Calculated values of the density, effective electron mass, band gap and volume per atom follow for 13 crystals of space group Pm. The method is PBE, and the program is VASP 6.6.1.

| crystal | density (g/cm³) | electron mass (mₑ) | band gap (eV) | volume per atom (Å³) |
|---|---|---|---|---|
| HfSi2GeO8 | 6.28 | 0.52 | 1.924 | 9.59 |
| Li2H2NCl | 1.71 | 0.42 | 2.862 | 10.58 |
| Y2AlGaIn2N6 | 6.61 | 0.16 | 1.231 | 12.32 |
| YAl3N4 | 3.79 | 0.28 | 2.205 | 12.36 |
| Zr3Si3N8 | 4.09 | 0.86 | 1.946 | 13.63 |
| Lu2Y2N3F3 | 7.13 | 0.46 | 1.971 | 14.60 |
| K2PH4N | 1.40 | 0.44 | 2.075 | 18.91 |
| Ga3InP4 | 4.19 | 0.11 | 0.897 | 22.19 |
| AlGa3In2P6 | 3.99 | 0.10 | 1.053 | 22.61 |
| Al6SbAs2P3 | 3.15 | 0.31 | 0.706 | 23.12 |
| AlIn5P6 | 4.29 | 0.07 | 0.766 | 25.40 |
| Zn3CdTe3S | 5.26 | 0.09 | 0.707 | 28.54 |
| Mg3Cd5Te8 | 4.83 | 0.10 | 1.128 | 35.56 |

The effective electron mass ranges from 0.07 mₑ for AlIn5P6 to 0.86 mₑ for Zr3Si3N8. A larger effective electron mass generally goes with a smaller volume per atom. An exception: K2PH4N, with a larger effective electron mass than Y2AlGaIn2N6 (0.44 mₑ against 0.16 mₑ), has a volume per atom of 18.91 Å³, which is larger than the 12.32 Å³ of Y2AlGaIn2N6. Likewise, Zr3Si3N8 has a larger effective electron mass than Li2H2NCl (0.86 mₑ vs. 0.42 mₑ) and nevertheless a larger volume per atom (13.63 Å³ vs. 10.58 Å³). For the 4 crystals that contain indium, the effective electron mass averages 0.11 mₑ, compared with 0.39 mₑ for all others.